The following values of c-axis phonon-limited electron mobility at 300 K and Young's modulus for 12 crystals that contain indium are calculated, not measured. The calculations used PBEsol as implemented in Quantum ESPRESSO. For the mobility, the bands were fitted to HSE06 in VASP, and the electron–phonon couplings come from a GGA in Quantum ESPRESSO.

```
crystal    structure  c-axis phonon-limited electron mobility at 300 K (cm²/(V s))  Young's modulus (GPa)
GaInN2           R3m                                                       2796.94                    183
AlInAs2        P-4m2                                                       2608.66                     83
AlInAs2          R3m                                                       1813.76                     82
AlIn2N3        I-4m2                                                       1302.65                    179
InO           I4/mmm                                                       1057.97                     67
ScInN2         P-4m2                                                        500.00                    120
YInN2           P3m1                                                        318.89                     95
InB2PN2        I-4m2                                                        222.38                    293
ScAl2InN4       R-3m                                                        180.71                    364
Sc2AlInN4        R3m                                                        173.31                    335
YScIn2N4         R3m                                                        170.31                    269
Sc2InN3       I4/mmm                                                          0.32                    326
```

Of the crystals listed, ScAl2InN4 has the highest Young's modulus (364 GPa) and InO the lowest (67 GPa). Crystals with a higher Young's modulus generally have a lower c-axis phonon-limited electron mobility at 300 K, though not without exception. GaInN2 does not follow this pattern: its Young's modulus is higher than that of InO (183 GPa against 67 GPa), yet its c-axis phonon-limited electron mobility at 300 K is higher (2796.94 cm²/(V s) against 1057.97 cm²/(V s)). Splitting the table, the 9 crystals that contain nitrogen give a mean Young's modulus of 240 GPa, while the others give 77 GPa.

These calculations say nothing about whether every crystal listed can be made, and some of them exist only on paper.